Calculated values of change in volume per atom and substitution energy across magnesium-doped crystals

For 18 magnesium-doped crystals, we calculated the change in volume per atom and substitution energy with PBEsol, using Quantum ESPRESSO, and the results are collected in the table below.

```
crystal     crystal structure                                                                 defect  change in volume (%)  substitution energy (eV)
WN                    WC type                                             Mg-doped, cell of 36 atoms                  -0.3                     -2.75
GaInCu2Se4                I-4                                             Mg-doped, cell of 32 atoms                   2.7                     -0.84
Rh                        fcc                                             Mg-doped, cell of 27 atoms                   0.4                     -0.49
InN                  wurtzite                                             Mg-doped, cell of 36 atoms                  -0.9                     -0.10
Li2TaNbO6                  R3                                             Mg-doped, cell of 40 atoms                   1.0                      0.06
Na3In2Ag                Fd-3m                                             Mg-doped, cell of 24 atoms                   2.4                      0.09
ZnCu                     R-3m                                             Mg-doped, cell of 32 atoms                   1.0                      0.21
GaBP2                    P3m1                                             Mg-doped, cell of 36 atoms                   0.1                      0.60
Ti3Pd5                 P4/mmm                                             Mg-doped, cell of 32 atoms                   0.4                      0.77
Ru                        hcp                                             Mg-doped, cell of 36 atoms                   0.5                      0.94
AlGa2AsP2                P3m1                                             Mg-doped, cell of 24 atoms                   1.0                      0.97
Na3Sb                P6_3/mmc                                             Mg-doped, cell of 24 atoms                  -0.4                      0.99
Ti3Al                P6_3/mmc  Mg-doped, −2.25% biaxial strain in the (0001) plane, cell of 24 atoms                   0.5                      1.04
Al2AsP                    R3m   Mg-doped, +0.5% biaxial strain in the (0001) plane, cell of 28 atoms                   1.1                      1.08
AlP               zinc blende                                             Mg-doped, cell of 32 atoms                   1.0                      1.27
ScAl2             cubic Laves                                             Mg-doped, cell of 24 atoms                   0.3                      1.35
TiTaMo2               Heusler                                             Mg-doped, cell of 32 atoms                   0.3                      1.75
YSc2N3                   Pmmm                                             Mg-doped, cell of 24 atoms                  -2.4                      2.95
```

Sorting the crystals by substitution energy brings no visible order to their change in volume per atom. The defects studied carry no charge, and their energies are for atoms exchanged with the pure elements.